For 9 crystals of three elements, the maximum zone-centre phonon frequency without LO shift, electronic permittivity and formation energy were calculated with PBE using VASP, and the values are given below.

| crystal | max. phonon at Γ, no LO shift (cm⁻¹) | electronic relative permittivity | formation energy (eV/atom) |
|---|---|---|---|
| HfSiC2 (R3m) | 765 | 11.854 | -0.058 |
| ScAl3N4 (P3m1) | 784 | 5.287 | -1.401 |
| SrZrO3 (I4/mcm) | 776 | 4.616 | -3.310 |
| SnPbO3 (Amm2) | 606 | 5.848 | -1.376 |
| ScCuS2 (P3m1) | 354 | 10.437 | -1.287 |
| Li4PH (I4_1/a) | 908 | 6.437 | -0.541 |
| ZrTiO4 (P2_12_12) | 760 | 6.237 | -3.209 |
| NbAlO4 (Cmmm) | 799 | 5.149 | -2.786 |
| SrSnO3 (I4/mcm) | 707 | 4.520 | -2.212 |

A tendency is seen for the electronic permittivity to rise with the formation energy: a higher formation energy mostly goes with a higher electronic permittivity. This tendency is not followed by ScAl3N4 and ZrTiO4. Although ScAl3N4 has the higher formation energy (-1.401 eV/atom, compared with -3.209 eV/atom for ZrTiO4), its electronic permittivity of 5.287 is lower than the 6.237 of ZrTiO4. The highest electronic permittivity in the table is found for HfSiC2 (11.854), the lowest for SrSnO3 (4.520). A mean electronic permittivity of 5.274 is found for the 5 crystals that contain oxygen, compared with 8.504 for the rest.